**Change in volume per atom and distance to the site's neighbours for a set of magnesium-doped crystals**

The change in volume per atom and distance to the site's neighbours were calculated for 13 magnesium-doped crystals. The method is PBE. The program is VASP.

```
crystal,crystal structure,defect,change in volume (%),mean distance to neighbours (Å)
CaGaN,P4/nmm,"Mg-doped, cell of 24 atoms",-2.5,2.3981
AlAgO2,R-3m,"Mg-doped, cell of 28 atoms",1.0,2.0691
NaAuF4,I4/mcm,"Mg-doped, cell of 24 atoms",-4.5,1.9455
Al4BAs5,R3m,"Mg-doped, cell of 30 atoms",0.8,2.5549
GaIn3N4,P3m1,"Mg-doped, cell of 32 atoms",0.6,2.1488
GaInSbAs,R3m,"Mg-doped, cell of 28 atoms",-1.4,2.7061
BaAgAs,P6_3/mmc,"Mg-doped, cell of 24 atoms",0.6,2.6494
ZnCd3O4,P-43m,"Mg-doped, cell of 32 atoms",-0.1,2.0037
GaAlN2,P-4m2,"Mg-doped, cell of 32 atoms",1.4,2.0570
Nb6SnPb,Pm-3,"Mg-doped, cell of 32 atoms",-0.2,2.9754
ScGaN2,R-3m,"Mg-doped, cell of 28 atoms",0.6,2.2252
Cu5Ag3O4,P2/m,"Mg-doped, cell of 24 atoms",0.0,1.9170
NaLuO2,I4_1/amd,"Mg-doped, cell of 32 atoms",0.8,2.1082
```

No clear tendency connects the distance to the site's neighbours with the change in volume per atom in these crystals. The change in volume per atom is largest for Mg-doped GaAlN2 (1.4 %) and smallest for Mg-doped NaAuF4 (−4.5 %).